### Calculated density, volume per atom and formation energy for crystals that contain titanium

The table below lists 6 crystals that contain titanium with their density, volume per atom and formation energy, all calculated with revTPSS in VASP.

| crystal | density (g/cm³) | volume per atom (Å³) | formation energy (eV/atom) |
|---|---|---|---|
| TiPtSi (half-Heusler) | 9.0 | 16.7 | -0.89 |
| BaTi2PbO6 (Amm2) | 7.0 | 12.7 | -2.76 |
| Ti2Sn (P6_3/mmc) | 6.7 | 17.7 | -0.45 |
| TiC (P6_3/mmc) | 4.1 | 12.1 | -0.68 |
| TiO2 (I4_1/amd) | 3.8 | 11.7 | -3.04 |
| Mg2ZrTiO6 (P4/mmm) | 3.7 | 12.6 | -2.50 |

TiPtSi has the highest density of the table, 9.0 g/cm³. At the other end is Mg2ZrTiO6, with 3.7 g/cm³. Crystals with a higher density mostly have a larger volume per atom as well, although this is a tendency rather than a strict rule. Not every pair follows this. Although TiPtSi has a higher density than Ti2Sn (9.0 g/cm³ against 6.7 g/cm³), its volume per atom is smaller (16.7 Å³ against 17.7 Å³). Density follows directly from two quantities: the mean atomic mass and the volume per atom. Dividing the first, in u, by the second, in Å³, and multiplying by 1.6605 yields g/cm³.